### Crystals of two elements: calculated volume per atom and density

For 10 crystals of two elements, the volume per atom and density were computed with PBE. The program used was VASP. The table summarises the results. The mean atomic mass given in the table is not a result of the calculations. It follows directly from the chemical formula.

```
crystal    structure  volume per atom (Å³)  density (g/cm³)  mean atomic mass (u)
Ca3O          P4/mmm                  27.9             2.03                  34.1
CaS3            Pmmm                  22.0             2.57                  34.1
CrGa4          Im-3m                  18.2             6.05                  66.2
CaPd       CsCl type                  22.1             5.49                  73.2
Al3N            P3m1                  14.3             2.75                  23.7
PtRh2           R-3m                  14.6            15.16                 133.6
Si2P3          Im-3m                  35.2             1.41                  29.8
PbO         P6_3/mmc                  20.8             8.91                 111.6
CsAs     zinc blende                  70.4             2.45                 103.9
TiSi          P4/nmm                  15.2             4.14                  38.0
```

- Among these crystals, the volume per atom is largest for CsAs and smallest for Al3N, with values of 70.4 Å³ and 14.3 Å³ respectively.
- Broadly speaking, the volume per atom decreases as the density increases in this set, so that a higher density generally means a smaller volume per atom.
- The trend does not hold for PbO and Al3N. Although the density of PbO is higher (8.91 g/cm³ compared with 2.75 g/cm³), its volume per atom of 20.8 Å³ is larger than the 14.3 Å³ of Al3N.
- Density is mean atomic mass over volume per atom, and both quantities matter. For PbO the volume per atom is larger than for Al3N, but its mean atomic mass is also larger, 111.6 u against 23.7 u. This heavier mass is what makes PbO the denser of the two.